## Values of outward shift of the neighbours and density of states near the Fermi level calculated for point defects in crystals that contain silicon

The outward shift of the neighbours and density of states near the Fermi level reported here for 14 point defects in crystals that contain silicon are calculated values. They were obtained with the unnamed plane-wave code, using PBEsol.

| crystal | crystal structure | defect | mean outward shift of neighbours (Å) | DOS within 0.4 eV of the Fermi level (states/eV per atom) |
|---|---|---|---|---|
| Co3NiSi8 | R-3m | Co vacancy (site 2 of 2), cell of 35 atoms | -0.057 | 0.25 |
| Ni2Si3 | P6_3/mmc | Ni vacancy, cell of 39 atoms | -0.057 | 0.29 |
| PdPtSiGe | Pmc2_1 | Ge vacancy, cell of 31 atoms | -0.049 | 0.26 |
| PdPt3Si4 | Pm | Pd-on-Si antisite (site 3 of 4), cell of 32 atoms | 0.063 | 0.22 |
| W2MoSi4Ge2 | Fmm2 | Ge vacancy, cell of 26 atoms | -0.040 | 0.37 |
| Si5Ge5Pb2 | P3m1 | Ge vacancy (site 3 of 5), cell of 35 atoms | -0.480 | 0.24 |
| NiSi | P2_13 | Ni vacancy, cell of 31 atoms | -0.077 | 0.38 |
| Zr2HfTiSi8 | Cm | Si vacancy (site 7 of 8), cell of 35 atoms | 0.001 | 0.26 |
| Si5Sn2 | R3m | Si-on-Sn antisite (site 1 of 4), cell of 42 atoms | -0.181 | 0.08 |
| SrAg2Si2 | I4/mmm | Ag-on-Si antisite, cell of 25 atoms | 0.156 | 0.33 |
| Zr2PtIr3Si4 | P-4m2 | Zr-on-Ir antisite (4-fold site), cell of 40 atoms | 0.206 | 0.37 |
| TiSiGe | Fdd2 | Ge vacancy, cell of 35 atoms | -0.052 | 0.46 |
| SiGe | C2/c | Ge-on-Si antisite, cell of 32 atoms | 0.048 | 0.19 |
| CoNiSi4 | R-3m | Ni-on-Si antisite (4-fold site), cell of 24 atoms | 0.066 | 0.37 |

Of the crystals listed, the Zr-on-Ir antisite in Zr2PtIr3Si4 has the largest outward shift of the neighbours (0.206 Å) and the Ge vacancy in Si5Ge5Pb2 the smallest outward shift of the neighbours (-0.480 Å). No clear relation between the density of states near the Fermi level and the outward shift of the neighbours is apparent in this table.